Below, 9 point defects in crystals that contain mercury are compared by their change in volume per atom and distance to the site's neighbours. Every entry is a calculated result, obtained with PBEsol in VASP.

```
crystal	crystal structure	defect	change in volume (%)	mean distance to neighbours (Å)
Cd3Hg3Se4S2	P3m1	Cl-doped, cell of 36 atoms	0.90	2.8720
CdHgTeS	Pmm2	25% P	-4.58	2.4888
Cd3Hg2Te3Se2	R3m	Sb-doped, cell of 30 atoms	-0.36	2.7326
MgHg4Te5	I-4m2	20% Sb	-1.16	2.7725
CdHgTeSe	Pmm2	12.5% Br	0.81	2.9805
HgS	zinc blende	Br-doped, cell of 32 atoms	2.43	2.9304
ZnHgSeS	R3m	14.3% Ag	0.72	2.5449
Hg4Pt	Im-3m	Pd-doped, cell of 25 atoms	-0.08	2.6935
HgCdSe2	P3m1	Zn-doped, cell of 32 atoms	-1.41	2.4860
```

The change in volume per atom ranges from −4.58 % for CdHgTeS with 25% P to 2.43 % for Br-doped HgS. The table shows a tendency for the change in volume per atom to grow as the distance to the site's neighbours grows.

The tendency does not hold for MgHg4Te5 with 20% Sb and ZnHgSeS with 14.3% Ag. Of the two, MgHg4Te5 with 20% Sb has the larger distance to the site's neighbours, at 2.7725 Å compared with 2.5449 Å. Its change in volume per atom, however, is smaller: −1.16 % compared with 0.72 %. With distances to the site's neighbours of 2.4888 Å and 2.4860 Å, CdHgTeS with 25% P and Zn-doped HgCdSe2 are close in distance to the site's neighbours. In change in volume per atom they are far apart, at −4.58 % and −1.41 %. Among the 4 entries that contain tellurium, the mean change in volume per atom is −1.32 %. Among the other entries, it is 0.51 %.